Computed values of volume per atom, density and formation energy for crystals that contain lanthanum

MACE calculations with MACE-MPA-0 provided the volume per atom, density and formation energy of the 13 crystals that contain lanthanum in the table.

| crystal | volume per atom (Å³) | density (g/cm³) | formation energy (eV/atom) |
|---|---|---|---|
| NaLiLa2Hf4O12 (P1) | 13.3 | 7.592 | −3.46 |
| LaCuSO (P4/nmm) | 17.1 | 6.088 | −2.13 |
| Ca2LaIrO6 (R-3) | 14.4 | 5.863 | −2.44 |
| LaNiPtSi2 (I4mm) | 17.7 | 8.432 | −0.88 |
| LaZnPO (P4/nmm) | 18.2 | 5.745 | −1.97 |
| SrLaScO4 (I4mm) | 14.8 | 5.368 | −3.41 |
| LaScTa2Se8 (Cm) | 28.0 | 5.817 | −1.01 |
| La4HfTi3O14 (R-3m) | 13.4 | 6.206 | −3.53 |
| La2FeSnS6 (Fm-3m) | 21.8 | 4.901 | −0.95 |
| LaTaO4 (P2_1/c) | 14.0 | 7.612 | −3.44 |
| LiLaSO (P4/nmm) | 17.6 | 4.570 | −2.55 |
| LaBi3 (Cu3Au type) | 31.5 | 10.083 | −0.57 |
| LaTi2NbO7 (Cmcm) | 12.7 | 5.208 | −3.03 |

Of the crystals listed, LaBi3 has the largest volume per atom (31.5 Å³) and LaTi2NbO7 the smallest (12.7 Å³). In general, the volume per atom is larger where the formation energy is higher. LaNiPtSi2 departs from this tendency: its formation energy is higher than that of LaScTa2Se8 (−0.88 eV/atom against −1.01 eV/atom), yet its volume per atom is smaller (17.7 Å³ against 28.0 Å³). The 9 crystals that contain oxygen have a mean volume per atom of 15.1 Å³, the others a mean of 24.8 Å³. Calculations of this kind do not establish whether all of these crystals can be synthesized, and some of them exist only hypothetically.